### Calculated effective electron mass and band gap of crystals that contain nitrogen

The table lists the effective electron mass and band gap of 8 crystals that contain nitrogen, which I calculated with MS2 in VASP. The crystal structures had been relaxed with PBEsol before these calculations. I list the mean atomic mass for reference. It comes from the formula, not from the calculations.

```
crystal    structure  electron mass (mₑ)  mean atomic mass (u)  band gap (eV)
Y5GaN6         P-6m2               0.353                    50           1.19
B2PN           P-4m2               0.303                    17           0.78
Sn3N4         P6_3/m               0.084                    59           0.31
GeSn5N8           Pm               0.117                    56           0.47
TaNb3N4         Pmm2               0.471                    64           0.50
YGaN2       I4_1/amd               0.414                    47           1.87
HfSi4GeN8         Pm               0.524                    34           3.00
Y2Sc2GaN5        R3m               0.303                    41           0.65
```

Crystals with a larger effective electron mass mostly have a larger band gap as well. TaNb3N4 and Y5GaN6 go against this. TaNb3N4 has the larger effective electron mass of the two (0.471 mₑ against 0.353 mₑ), but its band gap of 0.50 eV is smaller than the 1.19 eV of Y5GaN6. At the top of the range in band gap is HfSi4GeN8 with 3.00 eV, at the bottom Sn3N4 with 0.31 eV.